The data set covers 9 elemental crystals. For each of them it gives the density and volume per atom, calculated with PBE+D3(BJ) using VASP.

| crystal | structure | density (g/cm³) | volume per atom (Å³) |
|---|---|---|---|
| Te | Fmmm | 6.4 | 32.9 |
| Pb | fcc | 11.3 | 30.5 |
| Hf | Immm | 13.7 | 21.7 |
| Os | bcc | 21.8 | 14.5 |
| Si | hcp | 3.4 | 13.6 |
| Co | hcp | 9.3 | 10.5 |
| B | hcp | 2.1 | 8.8 |
| B | P6/mmm | 2.4 | 7.4 |
| Be | I4/mmm | 2.0 | 7.4 |

The highest density in the table belongs to Os, at 21.8 g/cm³, and the lowest to Be, at 2.0 g/cm³. A higher density usually goes with a larger volume per atom in this table, with some exceptions.

One exception is Os: its density is higher than that of Te (21.8 g/cm³ against 6.4 g/cm³), yet its volume per atom is smaller, at 14.5 Å³ against 32.9 Å³. Mean atomic mass divided by volume per atom gives the density. Expressed with u and Å³, the quotient is multiplied by 1.6605 to yield g/cm³.